## Crystals that contain yttrium: band gaps

For 6 crystals that contain yttrium we ran rVV10 calculations in VASP. The table shows the resulting band gaps. The geometries come from an earlier relaxation with PBE. The mean atomic mass column is not computed by the method. It is fixed by the formula of each crystal.

| crystal | band gap (eV) | mean atomic mass (u) |
|---|---|---|
| Y2Sc3AlN6 (C2/m) | 0.26 | 35.31 |
| YInN2 (I4_1/amd) | 1.09 | 57.94 |
| YAl6InO12 (P1) | 3.34 | 27.88 |
| YSc2In2N5 (C2/m) | 1.42 | 47.85 |
| YScInN3 (Imm2) | 1.20 | 48.45 |
| YHfRu2 (P4/mmm) | 0.00 | 117.38 |

The band gap ranges from 0.00 eV for YHfRu2 up to 3.34 eV for YAl6InO12. If you compare pairs of crystals, the one with the higher mean atomic mass mostly has the smaller band gap. An example that breaks the pattern: YScInN3 (mean atomic mass 48.45 u, band gap 1.20 eV) and Y2Sc3AlN6 (mean atomic mass 35.31 u, band gap 0.26 eV). Although the mean atomic mass of YScInN3 is higher, its band gap is larger.